# Calculated values of minimum direct gap, density and volume per atom for crystals of space group Amm2 that contain germanium

The table collects the calculated minimum direct gap, density and volume per atom of 6 crystals of space group Amm2 that contain germanium, obtained with r2SCAN as implemented in GPAW 26.7.0. It should be kept in mind that the mean atomic mass follows from the formula and is not a calculated result.

```
crystal   minimum direct gap (eV)  density (g/cm³)  volume per atom (Å³)  mean atomic mass (u)
Si6GeSn                       0.6             3.38                 22.13                  45.0
Si7Ge                         0.9             2.72                 20.52                  33.7
TiGeO3                        2.5             4.59                 12.18                  33.7
Si3Ge4Sn                      0.4             4.43                 23.10                  61.7
CsGeIBr2                      1.0             4.20                 38.96                  98.4
SiGe                          0.7             3.90                 21.46                  50.4
```

Crystals with a larger volume per atom tend to have a higher mean atomic mass as well. The tendency does not hold for Si6GeSn and SiGe. With a volume per atom of 22.13 Å³, Si6GeSn exceeds SiGe (21.46 Å³), but its mean atomic mass, 45.0 u, is lower than that of SiGe, 50.4 u. Values of the volume per atom range from 12.18 Å³ for TiGeO3 to 38.96 Å³ for CsGeIBr2.